We have now calculated the formation energy and shear modulus for 9 crystals of two elements, using PET-OMat-S in UPET, and the results are collected in the table. We did not calculate the mean atomic mass. It is simply worked out from the formula.

| crystal | formation energy (eV/atom) | shear modulus (GPa) | mean atomic mass (u) |
|---|---|---|---|
| Li2S (P6_3/mmc) | -1.1869 | 24 | 15.31 |
| OsP2 (Pnnm) | -0.5212 | 128 | 84.06 |
| In2Ni (antifluorite) | -0.1309 | 30 | 96.11 |
| Ta5W3 (Im-3m) | -0.0603 | 50 | 182.03 |
| GaFe (CsCl type) | -0.0393 | 56 | 62.78 |
| MoC (NiAs type) | -0.0308 | 220 | 53.98 |
| Cd7Ag (Fm-3m) | -0.0021 | 3 | 111.84 |
| MnFe2 (Cmmm) | 0.0491 | 77 | 55.54 |
| Si5Ge7 (C2) | 0.1782 | 48 | 54.07 |

The mean atomic mass and the shear modulus don't seem to be connected in any clear way here. None of the other crystals reaches the shear modulus of MoC, which is 220 GPa, and none goes below that of Cd7Ag, which is 3 GPa.